Below are calculated net spin moments per atom for 9 crystals of four elements. The calculations used PBE and ran in CP2K. The structures themselves were not relaxed here. That was done before, with PBE+D3(BJ). One column needs no calculation. The mean atomic mass comes straight from the formula.

```
crystal	net moment per atom (μB)	mean atomic mass (u)
ReW2MoSe8 (P-6m2)	0.030	106.80
ReWMo2S8 (P3m1)	0.019	68.20
ReWTeSe3 (Imm2)	0.096	122.43
Re2TeSe2S (P3m1)	0.000	115.00
Hf2VTe3Se3 (P3m1)	0.133	114.18
Ti2VTe3Se3 (P3m1)	0.121	85.15
Zr2VTe3Se3 (P3m1)	0.134	94.79
V2Sn3Se8S2 (P3m1)	0.152	76.93
NbReSe3S (P3m1)	0.040	91.35
```

Knowing the mean atomic mass of a crystal in this table tells you little about its net spin moment per atom. Re2TeSe2S and Hf2VTe3Se3 nearly match in mean atomic mass (115.00 u and 114.18 u). Their net spin moment per atom values, 0.000 μB and 0.133 μB, are far apart.